The formation energies shown here for 15 crystals of space group Imm2 that contain antimony come from PBE calculations run in SIESTA 5.4.2. The mean atomic mass is taken from the formula rather than from the calculations.

```
crystal       formation energy (eV/atom)  mean atomic mass (u)
In5Sb4As                           -0.14                   114
GeSb2Te3Se                         -0.05                   111
Ga2InSb3                           -0.15                   103
In3Sb2P                            -0.14                   103
Al2In3Sb3As2                       -0.21                    91
Al2In3Sb3P2                        -0.20                    83
AlGa2Sb2As                         -0.23                    81
Ga3Sb2P                            -0.22                    81
Al2In3Sb3N2                        -0.02                    79
Al2GaSb2As                         -0.25                    74
Sr2Ca2Sb2O                         -1.69                    74
AlGa2SbAs2                         -0.30                    73
Ga5SbP4                            -0.34                    59
Al2SbAs2P                          -0.16                    59
Al3Sb2P                            -0.29                    59
```

The formation energy ranges from -1.69 eV/atom for Sr2Ca2Sb2O up to -0.02 eV/atom for Al2In3Sb3N2. Crystals with a higher formation energy tend to have a higher mean atomic mass as well. Compare Al2In3Sb3N2 with Ga2InSb3. Although the formation energy of Al2In3Sb3N2 is higher (-0.02 eV/atom against -0.15 eV/atom), its mean atomic mass is lower, at 79 u against 103 u. Here the formation energy falls steadily as one element moves down its group: Al2In3Sb3N2 -0.02 eV/atom, Al2In3Sb3P2 -0.20 eV/atom, Al2In3Sb3As2 -0.21 eV/atom.